## Point defects in crystals that contain phosphorus: change in volume per atom and substitution energy

Listed here are 8 point defects in crystals that contain phosphorus with their change in volume per atom and substitution energy. The values come from calculations with PBEsol, run in the unnamed plane-wave code.

```
crystal	crystal structure	defect	change in volume (%)	substitution energy (eV)
K4PCl	R-3m	C-doped, cell of 24 atoms	-2.69	5.568
CdP2	Pna2_1	Au-doped, cell of 24 atoms	-1.69	0.706
Ti2AlPt2P	R3m	Ir-doped, cell of 24 atoms	-0.30	0.350
In3AgP2Se2	P-4m2	Si-doped, cell of 32 atoms	0.20	1.343
CdGeP2	I-42d	Ti-doped, cell of 32 atoms	-0.54	-0.007
Li3P	P6_3/mmc	As-doped, +2% biaxial strain in the (0001) plane, cell of 72 atoms	0.17	-0.055
MgPt5P	P4/mmm	Pb-doped, cell of 28 atoms	1.81	2.199
Cu3PSe4	Pmn2_1	I-doped, cell of 32 atoms	2.58	0.597
```

In this set, the substitution energy does not follow the change in volume per atom in any recognizable way. The change in volume per atom ranges from -2.69 % for C-doped K4PCl to 2.58 % for I-doped Cu3PSe4. All defects here are neutral. Their energies refer to atoms exchanged with the pure elements.